# The mean nearest-neighbour distance and formation energy of crystals of space group I4mm that contain germanium

Using GPAW and PBE, we obtained the mean nearest-neighbour distance and formation energy of 11 crystals of space group I4mm that contain germanium, listed in the table that follows. The mean atomic mass listed alongside is simply derived from each formula.

```
crystal	mean nearest-neighbour distance (Å)	mean atomic mass (u)	formation energy (eV/atom)
Ti2GePbO6	1.9530	47.16	-2.25
YCu2SiGe	2.5278	63.34	-0.55
CeCu2SiGe	2.5566	73.59	-0.54
ZrW3Si7Ge	2.6593	76.00	-0.27
W3MoSi7Ge	2.6127	76.39	-0.31
SrSc2HfGe2	2.9264	83.55	-0.39
BaNi2GeSn	2.6255	89.21	-0.41
LaRhGe3	2.6050	91.94	-0.76
BaNi2GePb	2.6325	106.91	-0.30
LaIrGe3	2.6087	109.80	-0.72
PtWGe	2.6299	150.52	0.28
```

SrSc2HfGe2 has the largest mean nearest-neighbour distance in the table, at 2.9264 Å, and Ti2GePbO6 has the smallest mean nearest-neighbour distance, at 1.9530 Å. Crystals with a higher formation energy mostly show a larger mean nearest-neighbour distance too, although not every pair need follow this. Compare PtWGe and SrSc2HfGe2. PtWGe has the higher formation energy, 0.28 eV/atom against -0.39 eV/atom, yet the mean nearest-neighbour distance of PtWGe, at 2.6299 Å, is smaller than the 2.9264 Å of SrSc2HfGe2.